For 11 crystals that contain indium, the formation energy and band gap were calculated with r2SCAN+D3(BJ), using GPAW, and the results are collected in the following table.

```
crystal      structure  formation energy (eV/atom)  band gap (eV)
Ga5InSe9          P31m                      -0.555           0.00
InS          rock salt                      -0.619           0.00
GaIn2SeS3         P3m1                      -0.675           0.00
GaIn3Te4          P3m1                      -0.432           0.60
GaIn3TeSe3          Pm                      -0.587           0.67
Ga2In4TeSe5         Cm                      -0.605           0.73
In6Se5S             Cm                      -0.684           0.89
In8Se5S3            Cm                      -0.702           1.02
Ga3InSe4            Cm                      -0.667           1.17
Ga2In2SeS3          Cm                      -0.752           1.41
In4SeS3             P1                      -0.732           1.52
```

Crystals with a higher formation energy tend, on the whole, to have a smaller band gap. GaIn3TeSe3 departs from this trend. Its formation energy is higher than that of GaIn2SeS3 (-0.587 eV/atom against -0.675 eV/atom), yet its band gap is larger (0.67 eV against 0.00 eV). A similar formation energy does not guarantee a similar band gap: GaIn2SeS3 and Ga3InSe4, at -0.675 eV/atom and -0.667 eV/atom, have a band gap of 0.00 eV and 1.17 eV respectively.